**Fermi velocities of crystals of space group Imm2**

Calculated data: Fermi velocities of 10 crystals of space group Imm2. Method: PBE. Program: CP2K. The calculations use structures relaxed beforehand with PBEsol. Mean atomic mass comes from the formula alone, not from the calculations.

\begin{tabular}{lrr}
\hline
crystal & mean Fermi velocity (×10⁵ m/s) & mean atomic mass (u) \\
\hline
VNiAg & 3.099 & 72.5 \\
PtRh3 & 3.159 & 126.0 \\
VNiAu & 3.211 & 102.2 \\
TiCrSi2 & 3.321 & 39.0 \\
NbWC2 & 3.436 & 75.2 \\
PtIr3 & 3.554 & 192.9 \\
VNiCu & 3.599 & 57.7 \\
PtRu3 & 3.993 & 124.6 \\
TaMoN2 & 5.032 & 76.2 \\
TiWSi2 & 5.333 & 72.0 \\
\hline
\end{tabular}

TiWSi2 has the highest Fermi velocity in the table, 5.333 ×10⁵ m/s. VNiAg has the lowest Fermi velocity, 3.099 ×10⁵ m/s. Sorting by mean atomic mass does not put the Fermi velocity in any clear order. Down one group: VNiCu 3.599 ×10⁵ m/s, VNiAg 3.099 ×10⁵ m/s, VNiAu 3.211 ×10⁵ m/s. The Fermi velocity does not change in one direction.